# Longitudinal speed of sound, volume per atom and Poisson's ratio for crystals that contain cobalt

This section collects longitudinal speed of sound, volume per atom and Poisson's ratio for 8 crystals that contain cobalt. All values are my own PET-OMat-S results from UPET 0.3.1.

| crystal | structure | longitudinal speed of sound (km/s) | volume per atom (Å³) | Poisson's ratio |
|---|---|---|---|---|
| Co2PbAs2H2O10 | C2/m | 4.76 | 11.3 | 0.2867 |
| GaFeCo2 | Heusler | 5.96 | 11.7 | 0.3065 |
| Al5CoNi3Ru | Amm2 | 6.47 | 12.3 | 0.3056 |
| CoPdSi2 | P2_1 | 5.88 | 12.6 | 0.3682 |
| Al4CoNiPt2 | I4mm | 4.86 | 13.4 | 0.3618 |
| MnAl5Co2AuPt | Pm | 4.93 | 13.4 | 0.3303 |
| CoAu4 | I4/m | 3.10 | 16.8 | 0.4335 |
| Cd3CoSeS3 | Amm2 | 4.08 | 24.8 | 0.3283 |

As a rule, a higher Poisson's ratio goes with a larger volume per atom in this table, with some exceptions. The tendency does not hold for CoPdSi2 and Cd3CoSeS3. Although CoPdSi2 has the higher Poisson's ratio, 0.3682 compared with 0.3283, its volume per atom of 12.6 Å³ is smaller than the 24.8 Å³ of Cd3CoSeS3. With Poisson's ratio values of 0.3303 and 0.3283, MnAl5Co2AuPt and Cd3CoSeS3 are almost equal in this respect, yet their volume per atom differs clearly: 13.4 Å³ against 24.8 Å³. I find the largest value of Poisson's ratio for CoAu4, 0.4335, and the smallest for Co2PbAs2H2O10, 0.2867.